The table lists 15 crystals of space group Cmcm that contain oxygen. For each, the band gap and volume per atom come from PBE calculations run in the unnamed plane-wave code.

```
crystal  band gap (eV)  volume per atom (Å³)
La2SnO5            2.9                 17.94
SeO                0.0                 22.83
KHfO2              0.0                 29.02
SrHf2O5            4.5                 15.61
Ga2O3              1.2                  9.66
HfSi3O2            0.0                 14.40
SnBi2O5            1.9                 17.43
SrTi2O4            0.0                 11.56
MgO                3.0                 12.20
MgNb2O5            0.0                 12.53
SrO                2.3                 19.56
AlO2               0.0                  8.88
MgNb2O4            0.0                 10.65
HfNb2O5            0.1                 13.50
BaZr2O5            3.9                 16.77
```

Of the crystals, 3 contain niobium. Their mean band gap is 0.0 eV, that of the others 1.6 eV. The volume per atom does not follow the band gap in any clear way in this set.